Table of distance to the site's neighbours, change in volume per atom and substitution energy for 11 cadmium-doped crystals. The calculations were done in UPET with PET-OMat-S.

```
crystal,crystal structure,defect,mean distance to neighbours (Å),change in volume (%),substitution energy (eV)
SrTiO3,I4/mcm,"Cd-doped, cell of 40 atoms",2.174,3.3,9.76
Ca2SnO4,Pbam,"Cd-doped, cell of 28 atoms",2.263,1.1,4.86
HfSiO4,I4_1/amd,"Cd-doped, cell of 36 atoms",2.337,2.0,11.85
YAl3N4,C2/m,"Cd-doped, cell of 32 atoms",2.366,2.6,4.33
YSc2N3,C2/m,"Cd-doped, cell of 24 atoms",2.453,1.7,5.82
YScN2,P3m1,"Cd-doped, cell of 36 atoms",2.477,1.2,5.55
K2SnAs2S6,P-3,"Cd-doped, cell of 33 atoms",2.532,0.2,0.84
Ga5InBAs7,R3m,"Cd-doped, cell of 56 atoms",2.597,-0.4,0.46
ZnAlGaSe4,I-4,"Cd-doped, cell of 35 atoms",2.663,1.0,0.82
InHgAsSe,R3m,"Cd-doped, cell of 28 atoms",2.668,-0.2,0.59
GaInSb2,R3m,"Cd-doped, cell of 28 atoms",2.804,-0.4,0.35
```

There is a general tendency for a higher substitution energy to come with a smaller distance to the site's neighbours. Cd-doped YSc2N3 and Cd-doped Ca2SnO4 don't fit this. The substitution energy of Cd-doped YSc2N3 is higher (5.82 eV vs. 4.86 eV), but its distance to the site's neighbours of 2.453 Å is larger than the 2.263 Å of Cd-doped Ca2SnO4. Likewise for Cd-doped YScN2 and Cd-doped YAl3N4: with 5.55 eV against 4.33 eV, Cd-doped YScN2 has the higher substitution energy, yet Cd-doped YScN2 is the one whose distance to the site's neighbours is larger (2.477 Å vs. 2.366 Å). Mean distance to the site's neighbours: 2.258 Å for the 3 crystals that contain oxygen, 2.570 Å for all others. The distance to the site's neighbours of Cd-doped GaInSb2 is largest in the table at 2.804 Å, while that of Cd-doped SrTiO3 is smallest at 2.174 Å. For the record: neutral defects only, and the energies assume atoms are exchanged with the pure elements.